## Band gaps calculated for crystals that contain barium

We consider 10 crystals that contain barium. Their band gaps were calculated at the PW91 level with PySCF 2.15.1 and are listed in the table. All structures used here were relaxed beforehand with PBEsol. The mean atomic mass needs no calculation, since it follows from the chemical formula alone.

```
crystal,structure,mean atomic mass (u),band gap (eV)
Ba2ZrSnO6,P4/mmm,58,2.168
Ba2ZrSnO6,Fm-3m,58,3.999
Ba2TiSnO6,P4/mmm,54,1.835
Ba2ZrTiO6,P4mm,51,2.346
Ba2ZrTiO6,Pmm2,51,2.327
Ba2ZrTiO6,Fm-3m,51,2.312
BaTiO3,Amm2,47,2.104
BaTiO3,P4mm,47,1.788
BaTiAl2O6,R32,34,1.554
BaBC7,Amm2,26,0.000
```

Of all entries, Ba2ZrSnO6 (Fm-3m) shows the largest band gap and BaBC7 the smallest, at 3.999 eV and 0.000 eV respectively. Crystals with a higher mean atomic mass tend to have a larger band gap as well, although the trend is not strict.

An example that departs from the trend is Ba2ZrSnO6 (P4/mmm). Its mean atomic mass of 58 u lies above the 51 u of Ba2ZrTiO6 (P4mm), yet its band gap is smaller: 2.168 eV against 2.346 eV. Taking only the 5 crystals that contain zirconium, the mean band gap comes to 2.630 eV. Over all other entries it is 1.456 eV.

Calculations of this kind do not show whether all of these crystals can be made, and some of them exist only on paper.